Crystals of four elements: volume per atom and density

For 14 crystals of four elements, I give the volume per atom and density below. These are calculated values, obtained with LDA as implemented in VASP. I took the mean atomic mass from the formula, not from the calculations.

| crystal | structure | mean atomic mass (u) | volume per atom (Å³) | density (g/cm³) |
|---|---|---|---|---|
| AgAuPd4Sn4 | Pm | 121 | 18.65 | 10.734 |
| GaIn2SbAs2 | P3m1 | 95 | 27.66 | 5.712 |
| Lu2ScGaSe6 | P-6m2 | 94 | 25.12 | 6.204 |
| Ga5InSb3As3 | P3m1 | 88 | 25.83 | 5.643 |
| TiPbTeO2 | P4/mmm | 83 | 17.67 | 7.795 |
| Al2In2SbAs3 | R3m | 79 | 26.34 | 4.966 |
| Ga2In2As3P | R3m | 78 | 24.12 | 5.378 |
| Ge2Sb2Se3S2 | Cm | 77 | 23.52 | 5.412 |
| AlInSbP | Pm | 74 | 26.48 | 4.618 |
| AlIn4As2P3 | Cm | 73 | 24.83 | 4.875 |
| YScGa10Ni2 | Pmmm | 68 | 15.77 | 7.134 |
| CoPtRu2Si8 | P2/m | 57 | 14.32 | 6.578 |
| V2CoSe2S2 | Cm | 55 | 14.49 | 6.269 |
| Ba2TiSnO6 | Pmm2 | 54 | 13.02 | 6.853 |

On the whole, a higher density mostly comes with a smaller volume per atom here. Compare GaIn2SbAs2 with AlIn4As2P3: GaIn2SbAs2 has the higher density (5.712 g/cm³ versus 4.875 g/cm³), but a volume per atom (27.66 Å³) that is larger than that of AlIn4As2P3 (24.83 Å³). Although GaIn2SbAs2 has the larger volume per atom, it is denser than AlIn4As2P3 because its atoms are heavier on average: 95 u against 73 u. Density is mean atomic mass over volume per atom, so this accounts for the difference. I find another exception in AgAuPd4Sn4 and CoPtRu2Si8: AgAuPd4Sn4 has the higher density of the two (10.734 g/cm³ versus 6.578 g/cm³) and still shows a larger volume per atom (18.65 Å³ versus 14.32 Å³). I find AgAuPd4Sn4 denser than CoPtRu2Si8 even though its atoms take up more room. Its atoms are heavier on average (121 u versus 57 u), and since density is mass per volume, that is what makes the difference. Averaged over the 6 crystals that contain indium, the density is 5.199 g/cm³, against 7.122 g/cm³ for the rest. With densities of 6.204 g/cm³ and 6.269 g/cm³, Lu2ScGaSe6 and V2CoSe2S2 are almost alike. Their volumes per atom, 25.12 Å³ and 14.49 Å³, are not.